### Crystals that contain selenium, computed band gaps

For 7 crystals that contain selenium, the band gaps were calculated in PySCF with PBEsol+D3(BJ). The results are tabulated here. Before these calculations, each structure was relaxed with r2SCAN. Mean atomic mass: from the formula, not computed.

\begin{tabular}{lrr}
\hline
crystal & mean atomic mass (u) & band gap (eV) \\
\hline
Cd2HgTe2Se (P3m1) & 127 & 0.0 \\
Pb5TeSe2S2 (I-4m2) & 139 & 0.2 \\
Cd5TeSe2S2 (I-4m2) & 91 & 0.3 \\
ZnSe (wurtzite) & 72 & 1.2 \\
Ba2SeS (P4/mmm) & 96 & 2.0 \\
Ca2SeS (P4/mmm) & 48 & 2.4 \\
Sr2SeS (P4/mmm) & 72 & 2.6 \\
\hline
\end{tabular}

Where the band gap is larger, the mean atomic mass is usually lower. Pb5TeSe2S2 has a larger band gap than Cd2HgTe2Se (0.2 eV against 0.0 eV). Its mean atomic mass is nevertheless higher: 139 u against 127 u.